Using PBEsol in VASP 6.6.1, I worked out the formation energy and effective electron mass for 7 crystals that contain zinc, and these calculated values make up the table below.

| crystal | structure | formation energy (eV/atom) | electron mass (mₑ) |
|---|---|---|---|
| ZnHgSnSe2S2 | C2 | -0.396 | 0.1 |
| Mg3ZnTe2Se2 | C2 | -0.878 | 0.2 |
| Mg2ZnO3 | I4/mmm | -2.348 | 0.3 |
| CaZn2SeS2 | Imm2 | -1.068 | 0.2 |
| Zn2SeO | P-4m2 | -0.956 | 0.1 |
| Zn2Pb2TeSe3 | Pm | -0.454 | 0.2 |
| ZnSn2O3 | C2/m | -1.306 | 0.4 |

Of the crystals in the table, ZnHgSnSe2S2 has the highest formation energy (-0.396 eV/atom) and Mg2ZnO3 has the lowest formation energy (-2.348 eV/atom). The data suggest that the formation energy tends to decrease as the effective electron mass increases, even if not every crystal follows this. Zn2Pb2TeSe3 goes against this. Its effective electron mass is larger than that of Zn2SeO (0.2 mₑ against 0.1 mₑ), yet its formation energy is higher (-0.454 eV/atom against -0.956 eV/atom).